Outward shift of the neighbours, density of states near the Fermi level and defect formation energy of point defects in crystals that contain germanium

Here are calculated values for 9 point defects in crystals that contain germanium, covering outward shift of the neighbours, density of states near the Fermi level and defect formation energy, obtained with r2SCAN using the unnamed plane-wave code.

| crystal | crystal structure | defect | mean outward shift of neighbours (Å) | DOS within 0.4 eV of the Fermi level (states/eV per atom) | defect formation energy (eV) |
|---|---|---|---|---|---|
| Ag2GeO3 | Pmmn | Ge vacancy, cell of 23 atoms | 0.384 | 0.394 | 8.1 |
| TiNbSiGe | Cm | Ge vacancy, cell of 31 atoms | -0.086 | 0.524 | 2.1 |
| Pt8Si5Ge3 | Pm | Pt vacancy (site 1 of 6), cell of 31 atoms | -0.092 | 0.257 | 1.7 |
| Si3GeC2 | Cmc2_1 | Ge vacancy, cell of 23 atoms | -0.192 | 0.142 | 1.6 |
| Ge7Sn | R3m | Ge vacancy (site 1 of 7), cell of 31 atoms | -0.286 | 0.162 | 1.5 |
| CuGeAsSe | R3m | Cu-on-As antisite, cell of 28 atoms | -0.027 | 0.237 | 1.1 |
| Si2Ge3Sn | P3m1 | Sn-on-Si antisite (site 2 of 2), cell of 24 atoms | 0.148 | 0.051 | 0.1 |
| SiGe | P3m1 | Si-on-Ge antisite (next to 4 Ge), cell of 54 atoms | -0.036 | 0.013 | 0.0 |
| Si3Ge7C4 | R3m | Ge vacancy (site 5 of 7), cell of 41 atoms | -0.354 | 0.156 | -0.9 |

The defect formation energy spans from -0.9 eV for the Ge vacancy in Si3Ge7C4 up to 8.1 eV for the Ge vacancy in Ag2GeO3. On the whole, a higher defect formation energy goes along with a higher density of states near the Fermi level in this set. The trend breaks for the Ge vacancy in Si3GeC2 relative to the Cu-on-As antisite in CuGeAsSe, where a higher defect formation energy (1.6 eV rather than 1.1 eV) comes with a density of states near the Fermi level that is lower, namely 0.142 states/eV per atom rather than 0.237 states/eV per atom.

All defects here are neutral, with energies given for atoms exchanged with the pure elements.